The following table summarizes calculated elastic constant C33 and elastic constant C44 for 14 crystals that contain tellurium. The calculations employed PBEsol as implemented in VASP. Values of the mean atomic mass follow from the formula of each crystal and are not calculation results.

| crystal | C33 (GPa) | mean atomic mass (u) | C44 (GPa) |
|---|---|---|---|
| Zn3HgTe2S2 (P3m1) | 112 | 89.5 | 15 |
| Cd3HgTe3S (R3m) | 64 | 119.1 | 13 |
| HgTe (P3_121) | 56 | 164.1 | 18 |
| B2Te5 (I4/m) | 117 | 94.2 | 21 |
| Cd3HgTeSe3 (P3m1) | 77 | 112.8 | 12 |
| ZnCd5Te4Se2 (P3m1) | 79 | 108.0 | 13 |
| CdAg2SiTe4 (I-42m) | 60 | 108.3 | 21 |
| CdPb3Te4 (R-3m) | 65 | 155.6 | 24 |
| ZnHgTeSe (P3m1) | 94 | 118.1 | 15 |
| SnTe (R3m) | 69 | 123.2 | 51 |
| Ga2Te5 (I4/m) | 66 | 111.1 | 18 |
| Mg2TeS (R3m) | 76 | 52.1 | 11 |
| Sc2Ni2SnTe (R3m) | 192 | 75.6 | 68 |
| Cd4TeSeS2 (P3m1) | 83 | 90.0 | 12 |

The highest elastic constant C33 in the table, 192 GPa, belongs to Sc2Ni2SnTe, and the lowest, 56 GPa, to HgTe. With some exceptions, the crystals with a higher elastic constant C33 show a lower mean atomic mass.

A counterexample is given by B2Te5 and Mg2TeS. With an elastic constant C33 of 117 GPa, B2Te5 exceeds Mg2TeS (76 GPa) in this respect, but its mean atomic mass, 94.2 u, is higher than the 52.1 u found for Mg2TeS. A comparable exception arises for SnTe and CdAg2SiTe4. The higher elastic constant C33 belongs to SnTe (69 GPa, compared with 60 GPa for CdAg2SiTe4), but the mean atomic mass of SnTe, 123.2 u, is higher than that of CdAg2SiTe4, 108.3 u. The comparison of Cd3HgTeSe3 with Mg2TeS is instructive: the elastic constant C33 is practically equal (77 GPa versus 76 GPa), while the mean atomic mass differs clearly (112.8 u versus 52.1 u).